For 6 crystals of space group C2/m that contain chlorine, the lattice parameter a, effective electron mass, formation energy and band gap were calculated with rev-vdW-DF2, using Quantum ESPRESSO 7.5. The results are given in the table below.

```
crystal,a (Å),electron mass (mₑ),formation energy (eV/atom),band gap (eV)
SnPbCl4,10.757,0.78,-1.207,2.4
GeSnCl4,11.815,0.56,-1.022,2.3
Zn3Bi2S2Cl8,12.427,0.71,-1.008,2.6
Mg3Bi2S2Cl8,12.647,0.93,-1.329,1.8
Cd3Bi2S2Cl8,13.016,0.76,-1.006,2.6
Hg3Bi2S2Cl8,13.082,1.59,-0.854,2.8
```

- Crystals with a larger lattice parameter a tend to have a higher formation energy as well.
- One exception concerns Mg3Bi2S2Cl8 and GeSnCl4. The lattice parameter a is larger for Mg3Bi2S2Cl8 (12.647 Å) than for GeSnCl4 (11.815 Å), while the formation energy of Mg3Bi2S2Cl8, at -1.329 eV/atom, is lower than that of GeSnCl4, at -1.022 eV/atom.
- The lattice parameter a ranges from 10.757 Å for SnPbCl4 to 13.082 Å for Hg3Bi2S2Cl8.
- The series Zn3Bi2S2Cl8 12.427 Å, Cd3Bi2S2Cl8 13.016 Å, Hg3Bi2S2Cl8 13.082 Å exchanges one element for the next heavier member of its group. At each step, the lattice parameter a becomes larger.